We take 10 crystals of three elements and compare their effective electron masses, calculated with PBEsol using VASP 6.6.1. Structure relaxation was done first, with PBE, and the values here build on those structures. Unlike the other columns, the mean atomic mass is fixed by the formula rather than calculated.

| crystal | mean atomic mass (u) | electron mass (mₑ) |
|---|---|---|
| PdPbF4 (I4/mcm) | 65 | 1.12 |
| SnSiO4 (C222_1) | 35 | 0.58 |
| K2ClF (Pma2) | 33 | 0.52 |
| Si2P2O (Cmc2_1) | 27 | 0.46 |
| Lu2Si2O7 (C2/m) | 47 | 0.45 |
| Ba2SnS4 (Ama2) | 75 | 0.45 |
| HfSnO4 (P2/c) | 60 | 0.41 |
| Ti2Sn3O10 (P-42_1m) | 41 | 0.37 |
| LuGaO3 (C2/m) | 59 | 0.34 |
| GaInO3 (R-3) | 47 | 0.16 |

The largest effective electron mass belongs to PdPbF4, at 1.12 mₑ, and the smallest effective electron mass to GaInO3, at 0.16 mₑ. In this table, mean atomic mass and effective electron mass show no clear relation. Averaged over the 7 crystals that contain oxygen, the effective electron mass is 0.40 mₑ, against 0.70 mₑ for the rest.